## Calculated density and mean nearest-neighbour distance of crystals that contain aluminium

For 11 crystals that contain aluminium, we calculated the density and mean nearest-neighbour distance with PET-MAD-S 1.6, using UPET, and collect the results in the following table.

| crystal | structure | density (g/cm³) | mean nearest-neighbour distance (Å) |
|---|---|---|---|
| Al2GaInN4 | P-4m2 | 5.174 | 1.9407 |
| Al3GaPN3 | Pm | 3.665 | 1.9579 |
| Al2Ga4SbP2N3 | Pm | 4.757 | 2.0699 |
| Al2GaSb2N | Cm | 4.999 | 2.1787 |
| YSc4AlN6 | C2/m | 4.598 | 2.1954 |
| AlInHgTe2S2 | C2 | 5.284 | 2.4562 |
| GaAl3As4 | Amm2 | 4.083 | 2.4578 |
| Al6InAs6P | Imm2 | 3.857 | 2.4581 |
| Al4RuOs | Pmc2_1 | 7.934 | 2.5790 |
| Al2InSb2As | I-4m2 | 4.679 | 2.6168 |
| AlGa3InSb5 | R3m | 5.274 | 2.6737 |

For these crystals, the mean nearest-neighbour distance and the density appear to vary independently of each other. At the two ends of the range in mean nearest-neighbour distance are AlGa3InSb5, with 2.6737 Å, and Al2GaInN4, with 1.9407 Å.